## Table of films that contain gallium with surface energy, mean nearest-neighbour distance, band gap and ionisation energy

The numbers below are calculated, not measured: surface energy, mean nearest-neighbour distance, band gap and ionisation energy for 9 films that contain gallium, obtained with PBE in VASP.

| crystal | crystal structure | film | surface energy (J/m²) | mean nearest-neighbour distance (Å) | band gap (eV) | ionisation energy (eV) |
|---|---|---|---|---|---|---|
| GaAuTe2(11-20) | R3m | 6.8 Å | 0.152 | 2.637 | 0.259 | 4.81 |
| Al3GaIn2N6(10-10) | P31m | 4.9 Å | 1.639 | 1.900 | 0.734 | 4.96 |
| Al3Ga2SbAs4(11-20) | R3m | 8.2 Å | 0.562 | 2.487 | 0.976 | 5.04 |
| Ga2PN(11-20) | R3m | 5.3 Å | 0.653 | 2.030 | 0.659 | 5.19 |
| Ga5SbAs2P2(11-20) | R3m | 4.1 Å | 0.405 | 2.388 | 1.536 | 5.27 |
| Ga2AsP(100) | Pmn2_1 | 5.9 Å | 0.592 | 2.385 | 0.993 | 5.47 |
| AlGa2P3(11-20) | P3m1 | 5.8 Å | 0.847 | 2.358 | 0.537 | 5.53 |
| GaAlN2(100) | Pca2_1 | 8.2 Å | 1.819 | 1.848 | 2.004 | 5.62 |
| Al3Ga2AsP4(11-20) | R3m | 3.9 Å | 0.611 | 2.320 | 2.034 | 5.76 |

- Band gap and ionisation energy broadly move in the same direction in this set: a larger band gap tends to come with a higher ionisation energy.
- Al3Ga2SbAs4(11-20) and AlGa2P3(11-20) go against the trend. The band gap is larger for Al3Ga2SbAs4(11-20) (0.976 eV versus 0.537 eV), but the ionisation energy of Al3Ga2SbAs4(11-20) (5.04 eV) is lower than that of AlGa2P3(11-20) (5.53 eV).
- Among the 4 crystals that contain arsenic, the mean band gap is 1.385 eV. The remaining crystals give 0.839 eV.